## Crystals that contain tin, mean nearest-neighbour distance and minimum direct gap

Calculated with PBE+D3 in CP2K, the mean nearest-neighbour distance and minimum direct gap of 11 crystals that contain tin are listed here.

| crystal | mean nearest-neighbour distance (Å) | minimum direct gap (eV) |
|---|---|---|
| SnSeS (P2_1/m) | 2.66 | 0.885 |
| SnS2 (Fd-3m) | 2.61 | 1.154 |
| CdSnO2 (P4/nmm) | 2.25 | 1.408 |
| ZnSn3O4 (Pmm2) | 2.14 | 1.804 |
| SnO2 (P6_3mc) | 2.14 | 1.026 |
| SnO2 (Pa-3) | 2.12 | 0.334 |
| ZnSnO2 (P4mm) | 2.09 | 1.835 |
| MgSnO2 (P4/nmm) | 2.08 | 1.809 |
| SnO2 (P3_221) | 1.97 | 1.924 |
| SnO2 (P6_222) | 1.95 | 1.786 |
| Si2GeSnO8 (P3) | 1.66 | 3.312 |

A larger minimum direct gap tends to go with a smaller mean nearest-neighbour distance, with some exceptions. An exception is SnS2. Its minimum direct gap, 1.154 eV, is larger than that of SnO2 (Pa-3), 0.334 eV, but its mean nearest-neighbour distance, 2.61 Å, is larger than the 2.12 Å of SnO2 (Pa-3). Minimum direct gap ranges from 0.334 eV for SnO2 (Pa-3) to 3.312 eV for Si2GeSnO8.